**Table of ionisation energy and band gap for single layers**

The table lists the ionisation energy and band gap of 12 single layers, calculated with LAK in VASP. The crystal structures were relaxed beforehand with PBE.

| crystal | ionisation energy (eV) | band gap (eV) |
|---|---|---|
| AlB3N4 | 5.81 | 4.4 |
| SbI3 | 6.35 | 2.5 |
| MoO3 | 8.88 | 2.3 |
| Bi2S3 | 6.83 | 1.7 |
| GeSe | 4.51 | 1.4 |
| Sn2Se3S | 6.53 | 1.3 |
| Sc4Se3O3 | 5.84 | 1.3 |
| ZrHf2TiS8 | 6.75 | 1.1 |
| Sb2Se3 | 5.29 | 1.1 |
| BiSbSeS2 | 5.95 | 1.1 |
| InSbSe3 | 5.47 | 0.4 |
| ZrPb3S8 | 7.06 | 0.4 |

In this table, the band gap and the ionisation energy show no clear relation to each other. Among the crystals, 6 contain selenium. Their mean band gap is 1.1 eV, while the other crystals have a mean of 2.1 eV.